Calculations with PET-OMAD-S in UPET 0.3.1 provide the mean nearest-neighbour distance and density of 17 crystals of two elements, which are given in the table below.

```
crystal  structure  mean nearest-neighbour distance (Å)  density (g/cm³)
Pt3Rh         Cmmm                                2.743            19.54
PtGe          Pnma                                2.487            13.77
AlPt      I4_1/amd                                2.613            12.86
TiPd2       I4/mmm                                2.652             9.68
TiCd        P4/nmm                                2.839             7.32
TiZn2     P6_3/mmc                                2.583             6.89
YNi           Pnma                                2.655             6.33
V2N3         P-3m1                                1.735             5.80
SiGe2       I4/mmm                                2.749             5.61
CaGa4         Fmmm                                2.663             5.40
Ga2O3       Cmc2_1                                1.807             4.32
Sc2O3        P-3m1                                2.093             4.23
Si5Ge7          Cm                                2.392             4.18
Sr2Si         Pnma                                3.168             3.53
KBr      CsCl type                                3.407             3.25
CsCl      P6_3/mmc                                3.365             2.77
MgS2      P6_3/mmc                                2.253             2.43
```

No clear connection between the density and the mean nearest-neighbour distance can be seen among these crystals. Of the crystals listed, KBr has the largest mean nearest-neighbour distance, 3.407 Å, and V2N3 the smallest, 1.735 Å.